Crystals of three elements: minimum direct gap and birefringence

For this report, 16 crystals of three elements were studied. Their minimum direct gap and birefringence, as calculated with PBEsol in Quantum ESPRESSO, are shown in the table. The crystal structures used here had been relaxed beforehand with a different method, PBE. It should be said that the mean atomic mass is taken from the formula and not from the calculations.

| crystal | minimum direct gap (eV) | birefringence, extraordinary less ordinary index | mean atomic mass (u) |
|---|---|---|---|
| SrZrO3 (cubic perovskite) | 3.557 | 0.000 | 45.4 |
| ZrHfO4 (P-4m2) | 4.295 | −0.134 | 55.6 |
| Cs3BrCl2 (P-3m1) | 4.533 | −0.003 | 91.6 |
| Li2HfF6 (P-31m) | 7.737 | 0.009 | 34.0 |
| HfSiO4 (F-43m) | 4.855 | 0.000 | 45.1 |
| BaZrO3 (cubic perovskite) | 3.321 | 0.000 | 55.3 |
| K2CO3 (P6_3/mmc) | 3.240 | −0.141 | 23.0 |
| LaYO3 (P3m1) | 4.362 | −0.046 | 55.2 |
| Li2ZrF6 (P-31m) | 6.755 | 0.012 | 24.3 |
| SiGeO4 (F-43m) | 4.089 | 0.000 | 27.5 |
| Mg4ZrN4 (P-43m) | 2.737 | 0.000 | 27.2 |
| BaTiO3 (P4mm) | 2.339 | −0.216 | 46.6 |
| TiSiO4 (F-43m) | 4.264 | 0.000 | 23.3 |
| BaBrCl (P4/nmm) | 4.282 | 0.021 | 84.2 |
| ZnBeO2 (P3m1) | 2.084 | 0.055 | 26.6 |
| PbTiO3 (P4mm) | 2.804 | −0.062 | 60.6 |

Among these crystals, the birefringence is highest for ZnBeO2 (0.055) and lowest for BaTiO3 (-0.216). In this table, there is no clear relation between the mean atomic mass and the birefringence. Although the mean atomic mass of ZrHfO4 (55.6 u) is almost equal to that of BaZrO3 (55.3 u), the birefringence differs clearly: -0.134 against 0.000. A mean birefringence of -0.093 is found for the 3 crystals that contain titanium, while the other crystals have a mean of -0.017.